**Table of Debye temperature and mean nearest-neighbour distance for crystals of space group Pm**

Data: Debye temperature and mean nearest-neighbour distance of 13 crystals of space group Pm, each value calculated in LAMMPS with Stillinger-Weber.

| crystal | elastic Debye temperature (K) | mean nearest-neighbour distance (Å) |
|---|---|---|
| Zn7HgTe7Se | 209.3 | 2.61 |
| ZnHg3Te2Se2 | 161.9 | 2.62 |
| Cd3HgTe3S | 191.6 | 2.67 |
| Cd4Te2SeS | 225.7 | 2.62 |
| Cd10Te8SeS | 203.1 | 2.72 |
| ZnHg3TeSe2S | 182.2 | 2.54 |
| ZnCd3Se4 | 261.9 | 2.54 |
| Zn6Cd2TeSeS6 | 331.6 | 2.40 |
| Zn6Te3Se2S | 281.9 | 2.48 |
| Zn8Cd2Te5Se4S | 255.1 | 2.51 |
| Zn8Te3Se2S3 | 301.1 | 2.45 |
| Hg4TeSe2S | 163.0 | 2.60 |
| Zn4TeSe2S | 301.4 | 2.43 |

In the table, Cd10Te8SeS has the largest mean nearest-neighbour distance, at 2.72 Å, and Zn6Cd2TeSeS6 has the smallest mean nearest-neighbour distance, at 2.40 Å. The mean nearest-neighbour distance tends to fall as the Debye temperature rises. Compare Cd4Te2SeS with ZnHg3TeSe2S: the Debye temperature is 225.7 K and 182.2 K, so Cd4Te2SeS has the higher Debye temperature. The mean nearest-neighbour distance of Cd4Te2SeS (2.62 Å) is nevertheless larger than that of ZnHg3TeSe2S (2.54 Å). Another counterexample: the Debye temperature is higher for Cd10Te8SeS (203.1 K) than for Hg4TeSe2S (163.0 K), whereas the mean nearest-neighbour distance is larger for Cd10Te8SeS (2.72 Å) than for Hg4TeSe2S (2.60 Å).